The transverse speed of sound, Young's modulus and Poisson's ratio of 7 crystals that contain phosphorus, calculated at the MACE-MPA-0 level with MACE, are listed in the table.

| crystal | structure | transverse speed of sound (km/s) | Young's modulus (GPa) | Poisson's ratio |
|---|---|---|---|---|
| TaNb7P8 | Fmm2 | 3.976 | 287 | 0.2572 |
| In4As3P | Pc | 2.100 | 60 | 0.3245 |
| InSnPS6 | R3 | 2.295 | 55 | 0.3135 |
| Mo2AsP | Pmm2 | 3.854 | 308 | 0.2582 |
| Ga2In3AsP4 | R3m | 2.582 | 79 | 0.3016 |
| Mg3Si2GeP3N3 | P31m | 3.750 | 109 | 0.3154 |
| Hf5P4C | R-3m | 2.818 | 206 | 0.2543 |

In most cases, the transverse speed of sound is higher where the Young's modulus is higher. An exception is provided by In4As3P and InSnPS6: In4As3P has the higher Young's modulus (60 GPa against 55 GPa), yet its transverse speed of sound is lower (2.100 km/s against 2.295 km/s). The mean transverse speed of sound is 2.326 km/s for the 3 members that contain indium and 3.599 km/s for the remainder of the set. No conclusion on whether each of these crystals can be made is drawn from these calculations. Some of them exist only as models.